**Densities of states near the Fermi level across a set of crystals of four elements**

For 9 crystals of four elements, the table gives densities of states near the Fermi level as calculated with HSE06 in VASP. All structures come from an earlier relaxation with r2SCAN, a different method. Only the formula is needed for the mean atomic mass, so this column is not a calculated result.

| crystal | structure | DOS within 0.2 eV of the Fermi level (states/eV per atom) | mean atomic mass (u) |
|---|---|---|---|
| CoNiPtSi6 | P3m1 | 0.12 | 53.5 |
| Bi2Sb2Te3Se3 | Pm | 0.09 | 128.1 |
| BaSrCuP2 | Cmc2_1 | 0.41 | 70.1 |
| Cd2Cu2AsP | P-6m2 | 0.20 | 76.3 |
| BaTa2PbO6 | P4/mmm | 0.21 | 80.2 |
| Zr2Hf2C3N | R-3m | 0.12 | 73.7 |
| ZrTiCN | R3m | 0.24 | 41.3 |
| Al2In2As3N | Amm2 | 0.06 | 65.3 |
| CdAu2GeTe4 | Amm2 | 0.28 | 136.2 |

With 0.41 states/eV per atom, BaSrCuP2 has the highest density of states near the Fermi level in the table, while Al2In2As3N has the lowest, 0.06 states/eV per atom. Here, knowing the density of states near the Fermi level of a crystal says little about its mean atomic mass.